Results for crystals of space group I4mm that contain oxygen: density, lattice parameter a and band gap

The values in this table come from PBE+D3(BJ) calculations in CP2K and cover the density, lattice parameter a and band gap of 10 crystals of space group I4mm that contain oxygen.

```
crystal   density (g/cm³)  a (Å)  band gap (eV)
Ca4SbPO               3.3   4.55          1.138
KNa2AuO2              4.8   4.44          2.072
KNa2CuO2              3.0   4.39          1.715
BaBiBrO2              6.6   4.13          1.554
BaCuSnO4              6.4   3.89          0.000
SrCuSnO4              6.0   3.86          0.000
ZnSnO2                5.4   3.86          1.122
CaCuSnO4              5.6   3.82          0.000
SnPbSeO2              8.0   3.79          0.000
SnPbSO2               7.5   3.75          0.000
```

The lattice parameter a ranges from 3.75 Å for SnPbSO2 to 4.55 Å for Ca4SbPO. A larger lattice parameter a tends to go with a larger band gap in this table. The tendency does not hold between Ca4SbPO and KNa2CuO2: the lattice parameter a is 4.55 Å for Ca4SbPO and 4.39 Å for KNa2CuO2, but the band gap is 1.138 eV for Ca4SbPO and 1.715 eV for KNa2CuO2, so Ca4SbPO has the smaller band gap. Replacing one element by the next heavier one in its group raises the lattice parameter a at each step: CaCuSnO4 3.82 Å, SrCuSnO4 3.86 Å, BaCuSnO4 3.89 Å.